The elastic constant C33 and band gap of crystals of space group I4/mmm

The following table gathers calculated elastic constant C33 and band gap for 9 crystals of space group I4/mmm. The calculations were performed in GPAW 26.7.0 at the r2SCAN level. The mean atomic mass is not a result of the calculations but follows directly from the chemical formula.

```
crystal	C33 (GPa)	mean atomic mass (u)	band gap (eV)
NbP2	436	51.62	0.00
Al2Ru	299	51.68	0.00
TiH2	167	16.63	0.00
Ge	146	72.63	0.00
BaCu2Se2	100	84.47	0.64
Sn	81	118.71	0.00
Li2NiH4	78	10.94	0.79
BaLi2Se2	72	61.83	2.10
Li2PdH4	69	17.76	1.68
```

The elastic constant C33 ranges from 69 GPa for Li2PdH4 to 436 GPa for NbP2. A larger band gap tends to go with a lower elastic constant C33 in this table. Compare BaCu2Se2 with Sn. With 0.64 eV against 0.00 eV, BaCu2Se2 has a larger band gap, yet its elastic constant C33 of 100 GPa is higher than the 81 GPa of Sn.